Calculated electron affinity and band gap of films that contain oxygen

This table covers 15 films that contain oxygen. For each of them it gives the electron affinity and band gap. The values come from HSE06@PBE calculations run in GPAW. Structures were not relaxed in this step. They had been relaxed beforehand with PBE.

| crystal | crystal structure | film | electron affinity (eV) | band gap (eV) |
|---|---|---|---|---|
| ZrO2(100) | P4_2/nmc | 16.3 Å | 1.436 | 5.4 |
| NaLaSeO(11-20) | R3m | 12.0 Å | 2.083 | 2.6 |
| SrHfCO(11-20) | R3m | 5.2 Å | 2.254 | 0.9 |
| ZrSO(001) | P2_13 | 8.6 Å | 2.420 | 3.3 |
| NaAlO2(010) | Pna2_1 | 3.5 Å | 2.470 | 4.2 |
| Mg2ZnO3(001) | Immm | 9.1 Å | 2.813 | 3.0 |
| MgSiO3(100) | C2/m | 18.8 Å | 2.853 | 6.2 |
| ZrSiO4(100) | I-4m2 | 3.8 Å | 3.063 | 5.5 |
| HfO2(001) | Pbca | 5.1 Å | 3.626 | 4.8 |
| Zr5Se2O8(001) | – | 14 Å, Se at the surface | 3.771 | 3.0 |
| LiInO2(001) | I4_1/amd | 9.5 Å | 4.024 | 2.4 |
| HgWTeO6(100) | P-42_1m | 8.0 Å | 4.853 | 3.7 |
| SnCO4(100) | I-4 | 4.8 Å | 5.451 | 3.7 |
| In2Ge2O7(110) | C2/m | 16.0 Å | 5.600 | 3.2 |
| ZnGeO3(11-20) | R3c | 10.2 Å | 5.731 | 2.7 |

The electron affinity and the band gap show no clear relation in this table. Mg2ZnO3(001) and MgSiO3(100) are close in electron affinity, with 2.813 eV and 2.853 eV. They are far apart in band gap, with 3.0 eV and 6.2 eV.